In this section I turn to 9 crystals that contain gallium. Their effective hole mass and band gap, as listed below, come from calculations with MVS that I carried out in VASP 6.6.1. The geometries come from an earlier relaxation with r2SCAN.

| crystal | hole mass (mₑ) | band gap (eV) |
|---|---|---|
| Al2Ga2SbAs3 (Amm2) | 0.246 | 1.31 |
| Al2Ga2SbP3 (Amm2) | 0.257 | 1.02 |
| GaTlCu2S4 (I-42m) | 0.300 | 0.30 |
| Ga2CuAsS2 (I-4m2) | 0.452 | 0.92 |
| GaAuS2 (I-42d) | 0.497 | 1.12 |
| GaCu2BS4 (I-42m) | 0.529 | 1.43 |
| AlGaAg2S4 (I-42m) | 0.642 | 2.07 |
| LiGaS2 (I-42d) | 0.665 | 4.19 |
| NaGaS2 (I-42d) | 0.737 | 3.96 |

- No crystal in the table exceeds LiGaS2 in band gap (4.19 eV), and none falls below GaTlCu2S4 (0.30 eV).
- On the whole, crystals with a larger effective hole mass also have a larger band gap, although the rule is not without exceptions.
- I note an exception in Ga2CuAsS2 and Al2Ga2SbAs3. Although Ga2CuAsS2 has a larger effective hole mass (0.452 mₑ) than Al2Ga2SbAs3 (0.246 mₑ), its band gap of 0.92 eV is smaller than the 1.31 eV found for Al2Ga2SbAs3.
- The 3 crystals that contain copper have a mean band gap of 0.88 eV, the others one of 2.28 eV.

Calculations of this kind do not show whether all of these crystals can be made, and some of them exist only on paper.